# On the lattice parameter b and mean nearest-neighbour distance of crystals of space group Cmmm that contain hydrogen

For 6 crystals of space group Cmmm that contain hydrogen, lattice parameter b and mean nearest-neighbour distance were calculated with PBEsol in VASP and are tabulated below. Unlike the other columns, the mean atomic mass follows from the formula alone.

| crystal | b (Å) | mean nearest-neighbour distance (Å) | mean atomic mass (u) |
|---|---|---|---|
| Mg3CdH8 | 6.473 | 1.95 | 16.1 |
| ZrCoH2 | 7.413 | 1.94 | 38.0 |
| ZrFeH2 | 7.288 | 1.91 | 37.3 |
| Cd2NiH4 | 6.880 | 1.74 | 41.1 |
| NaMnH4 | 6.772 | 1.74 | 13.7 |
| Mg2NiH4 | 6.343 | 1.73 | 15.9 |

Broadly, a crystal with a higher mean atomic mass also has a larger lattice parameter b. This does not hold for Mg3CdH8 and NaMnH4. Although Mg3CdH8 has the higher mean atomic mass (16.1 u against 13.7 u), its lattice parameter b of 6.473 Å is smaller than the 6.772 Å of NaMnH4.